Volume per atom and formation energy of crystals that contain gold from calculation

For 12 crystals that contain gold, the volume per atom and formation energy given below were calculated with PBEsol using Quantum ESPRESSO. Only the mean atomic mass is taken from the formula. The other values are calculated.

| crystal | structure | volume per atom (Å³) | mean atomic mass (u) | formation energy (eV/atom) |
|---|---|---|---|---|
| CuAu3Sn4 | C2/m | 21.39 | 141.16 | -0.18 |
| Ag2Au3 | P4/mmm | 16.92 | 161.33 | -0.01 |
| LaAuGe | P6_3mc | 22.97 | 136.17 | -0.90 |
| TlAuPd2 | Pm-3m | 16.84 | 153.55 | -0.14 |
| AuHgPbSb2 | Cm | 27.09 | 169.66 | 0.04 |
| Au3SbO4 | P-43n | 14.85 | 97.08 | -0.12 |
| Hf4Al6CuAu | C2/m | 16.61 | 94.70 | -0.51 |
| Au2S3 | Fdd2 | 20.16 | 98.02 | 0.02 |
| Zr2In3Au3 | Amm2 | 19.57 | 139.73 | -0.37 |
| AgAuRh2 | P2/m | 15.06 | 127.66 | 0.21 |
| Au2Bi | P6_3/mmc | 21.24 | 200.97 | 0.13 |
| AlGaAu6F12 | R-3m | 13.94 | 75.33 | -1.22 |

Of all entries, AuHgPbSb2 has the largest volume per atom (27.09 Å³) and AlGaAu6F12 has the smallest (13.94 Å³). The volume per atom and the mean atomic mass tend to rise together: a larger volume per atom usually means a higher mean atomic mass. LaAuGe and Ag2Au3 go against this tendency: LaAuGe has the larger volume per atom (22.97 Å³ against 16.92 Å³), yet its mean atomic mass, 136.17 u, is lower than that of Ag2Au3, 161.33 u. TlAuPd2 and Hf4Al6CuAu show that a similar volume per atom need not mean a similar mean atomic mass. The volumes per atom are 16.84 Å³ and 16.61 Å³, the mean atomic masses 153.55 u and 94.70 u.